We calculated the outward shift of the neighbours and maximum shift of a host atom of 12 point defects in crystals that contain selenium with rev-vdW-DF2, using VASP, and collect the results here.

```
crystal     crystal structure                                                      defect  mean outward shift of neighbours (Å)  max. shift of a host atom (Å)
GeBiSbSe4                   –                  Bi-on-Sb antisite, sheet, cell of 28 atoms                                 0.051                           0.08
GeSb2Se4                  R3m          Ge-on-Se antisite (next to 3 Sb), cell of 28 atoms                                -0.187                           0.23
Ge2SeS                 Pmn2_1                          S-on-Se antisite, cell of 32 atoms                                -0.088                           0.09
Pd2TeSe3                   Pc        Pd vacancy (next to 4 Se and 2 Te), cell of 23 atoms                                -0.024                           0.11
Pt3TeSe4S                  Cm  Te-on-Pt antisite (next to 2 S and 4 Se), cell of 27 atoms                                 0.227                           0.33
WMo3Te6Se2                 Pm           Se-on-Te antisite (site 1 of 6), cell of 24 atoms                                -0.050                           0.05
ZrSnSeS3                 P3m1                                Se vacancy, cell of 23 atoms                                 0.082                           0.08
PtSeS                   P-3m1                                Se vacancy, cell of 23 atoms                                -0.013                           0.05
WMoTe3Se                 P3m1           Mo-on-Te antisite (site 2 of 3), cell of 24 atoms                                -0.282                           0.30
W3MoTe2Se6              P-6m2                         Mo-on-Te antisite, cell of 36 atoms                                -0.178                           0.19
WMoSe3S                  P3m1                  S vacancy (next to 3 Mo), cell of 35 atoms                                 0.025                           0.12
MoSeS                  P6_3mc                                Se vacancy, cell of 23 atoms                                -0.043                           0.05
```

Across the table, the maximum shift of a host atom does not follow the outward shift of the neighbours in any obvious way. Averaged over the 6 crystals that contain sulfur, the outward shift of the neighbours is 0.032 Å. For the rest of the table it is -0.112 Å. The outward shift of the neighbours is largest for the Te-on-Pt antisite in Pt3TeSe4S, with 0.227 Å, and smallest for the Mo-on-Te antisite in WMoTe3Se, with -0.282 Å.